# Calculated density, mean nearest-neighbour distance and band gap of crystals that contain oxygen

For this exercise, 11 crystals that contain oxygen were calculated with PBE+U in the unnamed code, and the table gives their density, mean nearest-neighbour distance and band gap. The mean atomic mass is not a result of the calculations. It follows directly from the chemical formula.

```
crystal            structure  density (g/cm³)  mean nearest-neighbour distance (Å)  band gap (eV)  mean atomic mass (u)
Ba2HfNbO6             P4/mmm              7.4                               2.2428          0.000                  64.2
SrCaZr2O6               Cmmm              4.9                               2.1916          3.275                  40.6
Na2O                   Pn-3m              1.6                               2.1847          0.647                  20.7
BaSrZrTiO6             F-43m              5.6                               2.1823          2.704                  46.0
PbTiO3      cubic perovskite              8.0                               2.1514          2.020                  60.6
Sr2TiSnO6             P4/mmm              5.6                               2.1503          2.298                  43.8
TaNbO4                  Cmmm              7.8                               2.0317          0.000                  56.3
HfTiO4                 P-4m2              7.4                               1.9954          2.803                  48.4
Li2WGeO6                P4/m              5.9                               1.9914          1.514                  36.6
Hf3TiO8                I-42m              8.8                               1.9895          3.777                  59.3
AlInCu2O4              P-3m1              5.6                               1.9447          1.431                  41.6
```

The mean nearest-neighbour distance is 2.1916 Å for SrCaZr2O6 and 2.1847 Å for Na2O, nearly the same. The band gap, however, is 3.275 eV for the first and 0.647 eV for the second. The band gap does not follow the mean nearest-neighbour distance in any clear way for these crystals. Of the crystals in the table, 5 contain titanium. Their mean band gap is 2.720 eV, compared with 1.145 eV for all the others.